### Calculated gap between filled and empty levels and maximum atomic spin moment, point defects in crystals that contain strontium

Runs in VASP 6.6.1 with mBJ gave the gap between filled and empty levels and maximum atomic spin moment of the 8 point defects in crystals that contain strontium listed in the table. Geometry: relaxed with PBEsol prior to the calculations recorded here.

```
crystal,crystal structure,defect,gap between filled and empty levels (eV),max. spin moment of an atom (μB)
SrTiO3,cubic perovskite,25% In,0.0,0.1
Sr2CaTeO6,P2_1/c,8.33% N,3.5,0.6
SrLi4Se2I2,P4/mmm,"I vacancy (4-fold site), cell of 35 atoms",1.4,0.0
BaSrTi2O6,I4mm,16.7% N,1.1,0.6
Sr2ZrTiO6,I4/m,16.7% F,0.0,0.8
Sr2NiWO6,I4/m,"Nb-doped, cell of 40 atoms",0.0,1.7
SrF2,fluorite,"In-doped, cell of 24 atoms",2.3,0.7
SrCaAsI,Pmm2,"12.5% Ag, +1% biaxial strain in the (001) plane",0.2,0.2
```

Across these crystals, the gap between filled and empty levels showed no clear dependence on the maximum atomic spin moment. The 3 crystals that contain titanium had a mean gap between filled and empty levels of 0.4 eV. The others had a mean of 1.5 eV.